**Films that contain germanium and their calculated mean nearest-neighbour distance, surface energy and work function**

The following values of mean nearest-neighbour distance, surface energy and work function were obtained from PBEsol calculations in GPAW 26.7.0 for 11 films that contain germanium.

```
crystal         crystal structure    film  mean nearest-neighbour distance (Å)  surface energy (J/m²)  work function (eV)
GeC(001)                rock salt  15.2 Å                               2.1528                  0.917                 4.6
RhGe(001)                    Pnma   6.5 Å                               2.4363                  1.792                 4.7
PdGe(010)                    Pnma   7.0 Å                               2.4504                  1.353                 4.6
Si2Ge2SnC(100)              I-4m2   7.3 Å                               2.2388                  0.501                 4.8
TiGe2(010)                   Immm   3.5 Å                               2.6023                  1.270                 4.8
Ba3Ge2(100)              P4_32_12   9.4 Å                               2.9901                  0.601                 2.3
TaGe2(0001)                P6_222   4.5 Å                               2.6216                  1.822                 4.4
TiNiSiGe(100)              Pmn2_1   5.8 Å                               2.4240                  1.425                 4.5
BaMg2Ge2(100)              I4/mmm   9.2 Å                               2.7965                  0.887                 3.2
HfNiSiGe(010)              P2_1/m   5.5 Å                               2.3780                  1.844                 4.5
HfTiGe2(010)                 Amm2   7.6 Å                               2.6685                  1.800                 3.9
```

Crystals with a larger work function tend to have a smaller mean nearest-neighbour distance. An exception is found in TiGe2(010) and HfNiSiGe(010): although the work function of TiGe2(010) is larger (4.8 eV against 4.5 eV), its mean nearest-neighbour distance is larger than that of HfNiSiGe(010) (2.6023 Å against 2.3780 Å). Similarly, PdGe(010) and TiNiSiGe(100) do not conform. The work function of PdGe(010), 4.6 eV, is larger than the 4.5 eV of TiNiSiGe(100). Even so, the mean nearest-neighbour distance of PdGe(010) (2.4504 Å) is larger than that of TiNiSiGe(100) (2.4240 Å). The largest mean nearest-neighbour distance in the table belongs to Ba3Ge2(100), at 2.9901 Å, and the smallest to GeC(001), at 2.1528 Å.